For 21 crystals that contain magnesium, the shear modulus and elastic constant C11 were calculated with PBEsol, using VASP 6.6.1, and the results are collected in the following table.

| crystal | structure | shear modulus (GPa) | C11 (GPa) |
|---|---|---|---|
| SrMg2InGe | I4mm | 32 | 76 |
| MgNiAs | half-Heusler | 43 | 159 |
| Mg3Be | P6_3/mmc | 26 | 81 |
| MgNi2Sb | Heusler | 47 | 159 |
| MgZn2CdSe2S2 | P3m1 | 21 | 90 |
| MgZnSe2 | R3m | 20 | 88 |
| MgZn3Se4 | I-42m | 24 | 80 |
| Mg2Hg2SeS3 | P3m1 | 16 | 80 |
| Mg3HgSeS3 | P3m1 | 16 | 80 |
| MgAs2O6 | P4_2/mnm | 109 | 249 |
| MgTiSe3 | R-3 | 27 | 103 |
| MgPt2W | P4/mmm | 109 | 423 |
| MgZn3S4 | P3m1 | 28 | 112 |
| Cs3MgCl5 | I4/mcm | 8 | 19 |
| MgCd2SeS2 | P3m1 | 17 | 84 |
| MgZn2Te3 | P-3m1 | 24 | 87 |
| MgHfO3 | R-3 | 79 | 298 |
| Mg6ZnO7 | I4/mmm | 117 | 332 |
| MgSiN2 | P3m1 | 82 | 298 |
| MgPbO3 | R3c | 68 | 237 |
| MgHfSi | P6_3/mmc | 56 | 167 |

In general, a higher elastic constant C11 goes together with a higher shear modulus. Not every pair follows this pattern. For MgZnSe2 the elastic constant C11 is 88 GPa and for SrMg2InGe it is 76 GPa, so MgZnSe2 has the higher elastic constant C11, yet the shear modulus of MgZnSe2, 20 GPa, is lower than the 32 GPa of SrMg2InGe. The elastic constant C11 is highest for MgPt2W, at 423 GPa, and lowest for Cs3MgCl5, at 19 GPa.